Results for films with (11-20) faces that contain antimony: minimum direct gap and ionisation energy

The table below lists the minimum direct gap and ionisation energy of 17 films with (11-20) faces that contain antimony, as calculated with PBEsol in the unnamed code.

```
crystal,crystal structure,film,minimum direct gap (eV),ionisation energy (eV)
AlGaSbP(11-20),R3m,4.2 Å,1.76,5.417
Al4SbP3(11-20),R3m,4.0 Å,1.94,5.739
SrZn2Sb2(11-20),P-3m1,9.0 Å,0.82,3.790
In4CdSb4S(11-20),R3m,6.8 Å,0.57,4.771
AlGa2SbAs2(11-20),P3m1,10.3 Å,0.88,4.869
Ga4Sb2AsN(11-20),–,"8 Å, N at the surface",0.29,4.640
GaSb(11-20),wurtzite,6.5 Å,0.89,4.950
Al4SbAsP2(11-20),R3m,8.0 Å,1.12,5.209
AlGaIn3Sb5(11-20),R3m,4.5 Å,1.33,4.892
InBSbN(11-20),R3m,3.6 Å,1.35,4.826
GaInSb2(11-20),R3m,11.2 Å,0.50,4.536
AlGa2InSb4(11-20),R3m,4.4 Å,1.31,4.913
AlInSbP(11-20),R3m,4.2 Å,1.64,5.381
GaHgSbTe(11-20),R3m,8.9 Å,0.88,4.808
InCdSbS(11-20),R3m,8.8 Å,1.16,5.125
Al3InSb3As(11-20),R3m,4.3 Å,1.04,4.289
Ga4Sb2AsP(11-20),–,"8 Å, P at the surface",0.93,4.823
```

In general, crystals with a larger minimum direct gap also have a higher ionisation energy, although the relation is not strict. This does not hold for InBSbN(11-20) and GaSb(11-20). The minimum direct gap is 1.35 eV for InBSbN(11-20) and 0.89 eV for GaSb(11-20), whereas the ionisation energy is 4.826 eV for InBSbN(11-20) and 4.950 eV for GaSb(11-20), so that the ionisation energy of InBSbN(11-20) is lower. A further exception concerns Al3InSb3As(11-20) and AlGa2SbAs2(11-20): Al3InSb3As(11-20) has the larger minimum direct gap (1.04 eV against 0.88 eV), yet its ionisation energy (4.289 eV) is lower than that of AlGa2SbAs2(11-20) (4.869 eV). The minimum direct gap ranges from 0.29 eV for Ga4Sb2AsN(11-20) to 1.94 eV for Al4SbP3(11-20). Separating the 5 crystals that contain phosphorus from the rest gives mean minimum direct gaps of 1.48 eV and 0.92 eV, respectively.